**Surface energy and net spin moment per atom of films that contain manganese**

Below are surface energy and net spin moment per atom of 13 films that contain manganese. We calculated them with Quantum ESPRESSO at the LDA level.

```
crystal         crystal structure    film  surface energy (J/m²)  net moment per atom (μB)
MnW3(0001)                   R-3m   5.3 Å                   3.55                     0.183
MnSiSb2(11-20)               P3m1   5.9 Å                   0.28                     0.242
TaMnGe4(100)                 C2/m   4.1 Å                   1.36                     0.376
MnGaSn(100)                P4/nmm   6.1 Å                   1.33                     0.840
V2Mn2O7(010)                 C2/m  12.8 Å                   0.94                     0.909
MnO2(100)                    Pnma  18.1 Å                   1.35                     0.999
TiMnCo2(110)              Heusler   8.0 Å                   2.59                     1.001
MnNi2Sb(110)              Heusler   6.2 Å                   1.40                     1.002
MnNiP(010)                   Pnma   3.4 Å                   2.36                     1.006
MnPt3(111)             Cu3Au type   6.7 Å                   2.24                     1.054
MnCoSi(010)                  Pnma   5.3 Å                   2.99                     1.176
MnS(110)                rock salt   5.1 Å                   0.93                     1.527
MnRh(110)               CsCl type  16.7 Å                   2.47                     1.945
```

Knowing the surface energy tells little about the net spin moment per atom here.